The gap between filled and empty levels and maximum atomic spin moment given here for 12 tin-doped crystals were calculated, with HSE06 as the method and the unnamed code as the code. The relaxation of the structures was carried out with r2SCAN, before the calculations reported here.

| crystal | crystal structure | defect | gap between filled and empty levels (eV) | max. spin moment of an atom (μB) |
|---|---|---|---|---|
| InAg2BiS4 | Pmn2_1 | Sn-doped, cell of 32 atoms | 0.23 | 0.142 |
| YAlO3 | R32 | Sn-doped, cell of 40 atoms | 1.26 | 0.156 |
| Al5In2As4P3 | R3m | Sn-doped, cell of 42 atoms | 0.22 | 0.173 |
| Zn3Al2Se6 | R3 | Sn-doped, cell of 44 atoms | 0.68 | 0.174 |
| AlGaB4N6 | Cm | Sn-doped, cell of 72 atoms | 1.15 | 0.187 |
| GaBO3 | R-3c | Sn-doped, cell of 40 atoms | 1.06 | 0.216 |
| Ga2SeS2 | I4_1md | Sn-doped, cell of 30 atoms | 0.93 | 0.227 |
| Ca2Nb2O7 | Fd-3m | Sn-doped, cell of 44 atoms | 0.00 | 0.246 |
| LuVO4 | I4_1/a | Sn-doped, cell of 24 atoms | 0.05 | 0.272 |
| ScNbO4 | P2/c | Sn-doped, cell of 48 atoms | 0.25 | 0.362 |
| Nb2O5 | Pbam | Sn-doped, cell of 28 atoms | 2.06 | 0.717 |
| MnAlO3 | P-1 | Sn-doped, cell of 30 atoms | 1.86 | 4.012 |

Of all entries, Sn-doped Nb2O5 has the largest gap between filled and empty levels (2.06 eV), while Sn-doped Ca2Nb2O7 has the smallest (0.00 eV). Sorting by the gap between filled and empty levels does not put the maximum atomic spin moment in any recognisable order here.